Films with (0001) faces, calculated surface energy, density of states near the Fermi level and mean nearest-neighbour distance

The table lists surface energy, density of states near the Fermi level and mean nearest-neighbour distance for 9 films with (0001) faces, calculated with LDA in CP2K.

| crystal | crystal structure | film | surface energy (J/m²) | DOS within 0.2 eV of the Fermi level (states/eV per atom) | mean nearest-neighbour distance (Å) |
|---|---|---|---|---|---|
| Sb(0001) | R-3m | 18.4 Å | 0.33 | 0.11 | 2.902 |
| Ag(0001) | hcp | 7.1 Å | 1.19 | 0.30 | 2.833 |
| Al(0001) | P6_3/mmc | 16.5 Å | 0.97 | 0.41 | 2.790 |
| In(0001) | P6_3/mmc | 8.1 Å | 0.44 | 0.49 | 3.240 |
| Cu2Sn3(0001) | P6_3/mmc | 6.3 Å | 0.86 | 0.60 | 2.623 |
| VSi2(0001) | P6_222 | 10.5 Å | 2.56 | 0.86 | 2.449 |
| Zr(0001) | hcp | 10.2 Å | 1.88 | 1.53 | 3.009 |
| Y(0001) | hcp | 8.4 Å | 1.19 | 2.06 | 3.387 |
| Sc(0001) | hcp | 15.3 Å | 1.46 | 2.31 | 3.087 |

Crystals with a higher surface energy mostly have a higher density of states near the Fermi level. Compared with Cu2Sn3(0001), Ag(0001) has the higher surface energy (1.19 J/m² against 0.86 J/m²), yet its density of states near the Fermi level of 0.30 states/eV per atom is lower than the 0.60 states/eV per atom of Cu2Sn3(0001).